**The mean nearest-neighbour distance, Young's modulus and bulk modulus of crystals that contain mercury**

The table below lists the mean nearest-neighbour distance, Young's modulus and bulk modulus of 14 crystals that contain mercury, as calculated with PBE in VASP.

| crystal | structure | mean nearest-neighbour distance (Å) | Young's modulus (GPa) | bulk modulus (GPa) |
|---|---|---|---|---|
| HgF2 | fluorite | 2.45 | 34.1 | 86.9 |
| Cd2HgS3 | Imm2 | 2.57 | 45.5 | 52.6 |
| HgSiBiN | P3m1 | 2.14 | 40.4 | 50.5 |
| Cs2CaHgF6 | Fm-3m | 2.48 | 49.8 | 48.6 |
| HgTe | rock salt | 3.07 | 43.7 | 47.0 |
| Hg4TeSeS2 | P3m1 | 2.66 | 35.6 | 42.2 |
| Mg2HgTe2S | P3m1 | 2.66 | 37.4 | 38.5 |
| Mg5HgTe4Se2 | P3m1 | 2.71 | 35.0 | 36.7 |
| MgHgTe2 | P6_3mc | 2.84 | 32.7 | 33.9 |
| TlHgCl3 | cubic perovskite | 2.89 | 23.7 | 29.9 |
| NaAuHg | P-6m2 | 2.99 | 25.7 | 29.2 |
| Na2HgSI | P4/mmm | 2.90 | 22.1 | 20.9 |
| ZnHg2Te3 | C2 | 2.71 | 26.3 | 16.4 |
| CsHg2 | cubic Laves | 3.65 | 8.6 | 10.1 |

Crystals with a larger mean nearest-neighbour distance tended to have a lower bulk modulus. Compared with ZnHg2Te3, HgTe had a larger mean nearest-neighbour distance, 3.07 Å against 2.71 Å, and yet a higher bulk modulus, 47.0 GPa against 16.4 GPa, contrary to the tendency. The bulk modulus of HgF2 was 86.9 GPa and that of Cs2CaHgF6 was 48.6 GPa, a clear difference, while their mean nearest-neighbour distance was nearly equal at 2.45 Å and 2.48 Å. No crystal in the table exceeded CsHg2 in mean nearest-neighbour distance (3.65 Å), and none fell below HgSiBiN (2.14 Å).